For 16 crystals of three elements, the volume per atom and density were calculated with MACE-MPA-0 in MACE 0.3.16 and are given in the table. The mean atomic mass is given by the composition and needs no calculation.

```
crystal   structure  mean atomic mass (u)  volume per atom (Å³)  density (g/cm³)
Pb2TeSe        P2/m                155.24                 32.81             7.86
Ga4Sb3As       Pmm2                 89.89                 28.26             5.28
SnSiO4         Pmma                 35.13                 22.65             2.58
LiZnGe       P6_3mc                 48.32                 16.72             4.80
PbZrO3         Imma                 69.28                 14.63             7.86
ScBiO3           Cm                 60.39                 14.29             7.02
Co3PdGe4       C2/m                 71.72                 13.91             8.56
Sc3AlN4       P-43m                 27.23                 13.65             3.31
HfNi2Si        Pmma                 80.99                 13.58             9.90
ZrNbC2        P-3m1                 52.04                 12.81             6.75
MgZn2O3          Cc                 33.84                 12.32             4.56
CoNi6Sn      P4/mmm                 66.23                 11.91             9.23
NbVO4          Cmmm                 34.64                 11.64             4.94
FeCoNi2         R3m                 58.04                 11.41             8.45
CrFeNi2        P4mm                 56.31                 11.28             8.29
Mg3Zn2O5     I4/mmm                 28.37                  9.89             4.76
```

HfNi2Si has the highest density in the set, 9.90 g/cm³, while SnSiO4 has the lowest density, 2.58 g/cm³. Most crystals with a higher density also show a higher mean atomic mass. FeCoNi2 has a higher density than Ga4Sb3As, 8.45 g/cm³ against 5.28 g/cm³. Its mean atomic mass is nevertheless lower, 58.04 u against 89.89 u. The lower density of Ga4Sb3As does not come from lighter atoms, since its atoms are the heavier ones. It comes from the room they take up. The volume per atom is 28.26 Å³ for Ga4Sb3As and 11.41 Å³ for FeCoNi2. Since density is mass over volume per atom, this settles the comparison.